**Calculated formation energy, density and density of states near the Fermi level of crystals that contain germanium**

Calculated values of formation energy, density and density of states near the Fermi level are given below for 18 crystals that contain germanium. All calculations were performed with vdW-DF-C09 in SIESTA.

<table>
<tr><th>crystal</th><th>structure</th><th>formation energy (eV/atom)</th><th>density (g/cm³)</th><th>DOS within 0.2 eV of the Fermi level (states/eV per atom)</th></tr>
<tr><td>Ge2SnPb2C</td><td>P3m1</td><td>0.7391</td><td>7.6</td><td>0.38</td></tr>
<tr><td>Cu2GeSnO4</td><td>P4mm</td><td>-0.9798</td><td>6.0</td><td>0.35</td></tr>
<tr><td>CoNiPt2Ge4</td><td>Pm</td><td>-0.3410</td><td>11.2</td><td>0.37</td></tr>
<tr><td>ScGeSbTe4</td><td>R3m</td><td>-0.5178</td><td>6.0</td><td>0.11</td></tr>
<tr><td>Pt4Si3Ge</td><td>R3m</td><td>-0.4698</td><td>12.7</td><td>0.24</td></tr>
<tr><td>Si3Ge2Sn2C3</td><td>P3m1</td><td>0.2721</td><td>5.1</td><td>0.21</td></tr>
<tr><td>Zr2Ge2SnC</td><td>P3m1</td><td>0.1561</td><td>5.9</td><td>0.57</td></tr>
<tr><td>ScAgGe</td><td>P-62m</td><td>-0.6289</td><td>6.9</td><td>0.18</td></tr>
<tr><td>ScRuGe</td><td>P-62m</td><td>-0.8160</td><td>7.6</td><td>0.31</td></tr>
<tr><td>Mo3Ge2Sn2C3</td><td>P3m1</td><td>0.4939</td><td>6.7</td><td>0.52</td></tr>
<tr><td>TiGe</td><td>NiAs type</td><td>-0.4578</td><td>5.7</td><td>0.53</td></tr>
<tr><td>GaGe2SbTe5</td><td>P3m1</td><td>-0.1446</td><td>6.3</td><td>0.26</td></tr>
<tr><td>Ga2Ge2S5</td><td>P-3m1</td><td>-0.6978</td><td>4.3</td><td>0.10</td></tr>
<tr><td>HfTiGe2</td><td>Cmmm</td><td>-0.5224</td><td>9.0</td><td>0.46</td></tr>
<tr><td>Ge5Pb3</td><td>R3m</td><td>0.2134</td><td>7.1</td><td>0.37</td></tr>
<tr><td>Ti4Si3Ge</td><td>R3</td><td>-0.5599</td><td>4.7</td><td>0.73</td></tr>
<tr><td>LaAl2Ge2</td><td>P-3m1</td><td>-0.5020</td><td>5.0</td><td>0.37</td></tr>
<tr><td>Ge5Sn3</td><td>R3m</td><td>0.0698</td><td>5.3</td><td>0.12</td></tr>
</table>

No consistent tendency links the density to the formation energy among the listed crystals. The highest density in the table is found for Pt4Si3Ge (12.7 g/cm³), the lowest for Ga2Ge2S5 (4.3 g/cm³).